# Point defects in crystals that contain arsenic: gap between filled and empty levels and defect formation energy

The table lists the gap between filled and empty levels and defect formation energy of 10 point defects in crystals that contain arsenic, calculated with PBE+D3(BJ) in GPAW 26.7.0.

| crystal | crystal structure | defect | gap between filled and empty levels (eV) | defect formation energy (eV) |
|---|---|---|---|---|
| TiAsCl | P3m1 | Li interstitial, +1% biaxial strain in the (0001) plane, cell of 28 atoms | 0.000 | −1.35 |
| Al2AsP | P-4m2 | P-on-As antisite, cell of 32 atoms | 1.252 | −0.35 |
| AlGaInAs3 | P3m1 | Al-on-Ga antisite, cell of 24 atoms | 0.338 | −0.22 |
| As2Se3 | C2/m | Se-on-As antisite (3-fold site), cell of 30 atoms | 0.000 | 0.79 |
| As2Te3 | C2/m | Te vacancy (site 1 of 3), cell of 29 atoms | 0.031 | 1.68 |
| Sb2As2Te3Se3 | R3m | Te vacancy (site 1 of 3), cell of 29 atoms | 0.000 | 1.84 |
| As2S3 | C2/m | As vacancy (3-fold site), cell of 29 atoms | 0.000 | 2.17 |
| As | R-3m | B interstitial, cell of 33 atoms | 0.000 | 2.60 |
| AlGa2AsP2 | P3m1 | As vacancy, cell of 23 atoms | 0.000 | 3.00 |
| Al2AsPO8 | P222 | As-on-Al antisite (site 2 of 2), cell of 24 atoms | 2.689 | 5.93 |

No consistent trend connects the gap between filled and empty levels with the defect formation energy in this table. The 3 crystals that contain phosphorus have a mean defect formation energy of 2.86 eV, compared with 1.07 eV for the others.

Only neutral defects are treated. The energies assume that atoms are exchanged with the pure elements.